We calculated the density and mean nearest-neighbour distance of 15 crystals of space group C2/m that contain carbon with LDA. The runs were done in VASP. The table below collects the results. We list the mean atomic mass for reference. It derives from the formula, not from the calculations.

```
crystal     density (g/cm³)  mean atomic mass (u)  mean nearest-neighbour distance (Å)
Si3C                  2.728                    24                                 1.94
Si5C                  2.601                    25                                 2.06
Zr2CN                 7.161                    52                                 2.27
Zr6CN5                7.389                    52                                 2.26
Nb6C5                 7.912                    56                                 2.13
Hf2Ti3CN4             9.303                    57                                 2.13
Mo6C5                 8.795                    58                                 2.07
Zr4Hf2C3N3            9.287                    67                                 2.25
Ta3Nb2C5             12.076                    79                                 2.20
Zr2Hf4C3N3           11.489                    81                                 2.25
Ta2MoC3              12.934                    82                                 2.18
Hf2CN                13.737                    96                                 2.23
Ta3WC4               15.060                    97                                 2.17
Hf6C5                13.034                   103                                 2.22
W6C5                 16.429                   106                                 2.13
```

In this set, the mean atomic mass does not follow the mean nearest-neighbour distance in any clear way. Among these crystals, the mean nearest-neighbour distance is largest for Zr2CN (2.27 Å). It is smallest for Si3C (1.94 Å). Calculations with LDA typically give slightly too small volumes. This makes the densities slightly too high. Some of these crystals exist only on paper. The calculations do not show which of them can be made.